### Status of the maximum shift of a host atom and outward shift of the neighbours calculations for point defects in crystals that contain sulfur

The table below lists the maximum shift of a host atom and outward shift of the neighbours I have calculated so far for 16 point defects in crystals that contain sulfur, using PET-OMat-S in UPET.

```
crystal      crystal structure                                                                        defect  max. shift of a host atom (Å)  mean outward shift of neighbours (Å)
MnPS3                        –                                     P-on-Mn antisite, sheet, cell of 30 atoms                           0.08                                −0.076
Zn2Pb6Se5S3                 Pm                             Se-on-S antisite (next to 3 Zn), cell of 32 atoms                           0.10                                 0.100
FeCu2GeS4                I-42m                                                  Cu vacancy, cell of 31 atoms                           0.08                                −0.050
Co2NiS4                 spinel                                            S-on-Ni antisite, cell of 28 atoms                           0.22                                 0.200
Hf3SnSe2S6                   –                    S vacancy (next to 2 Hf and 1 Sn), sheet, cell of 35 atoms                           0.52                                 0.204
SnSeS                        –                       Se-on-S antisite (site 2 of 3), sheet, cell of 27 atoms                           0.03                                 0.009
RuS2                      Pa-3                                            S-on-Ru antisite, cell of 24 atoms                           0.14                                 0.138
NbWSeS3                      –                                            W vacancy, sheet, cell of 35 atoms                           0.28                                 0.123
Cr4Se3S3                    R3                                    Cr vacancy (site 1 of 4), cell of 29 atoms                           0.17                                 0.024
Pb8Te4Se3S                C2/m                              S-on-Se antisite (site 1 of 2), cell of 32 atoms                           0.06                                −0.055
ZnCu2GeS4                I-42m                                                  Ge vacancy, cell of 31 atoms                           0.21                                −0.082
Ge4Te2SeS                   Pm  Te-on-Se antisite, −1.5% biaxial strain in the (010) plane, cell of 32 atoms                           0.14                                 0.077
Sb4Te3S3                     –                       S-on-Te antisite (site 1 of 3), sheet, cell of 20 atoms                           0.29                                −0.129
W2MoSe2S4                    –                              S vacancy (site 2 of 4), sheet, cell of 26 atoms                           0.07                                −0.001
BaTi2Sb2S               P4/mmm                                                  Ba vacancy, cell of 23 atoms                           0.51                                −0.049
KNiPS4                P4_2/mnm                                                   P vacancy, cell of 27 atoms                           1.53                                −0.296
```

The outward shift of the neighbours ranges from −0.296 Å for the P vacancy in KNiPS4 to 0.204 Å for the S vacancy in Hf3SnSe2S6. I looked for a trend between outward shift of the neighbours and maximum shift of a host atom but found none that is clear in these data.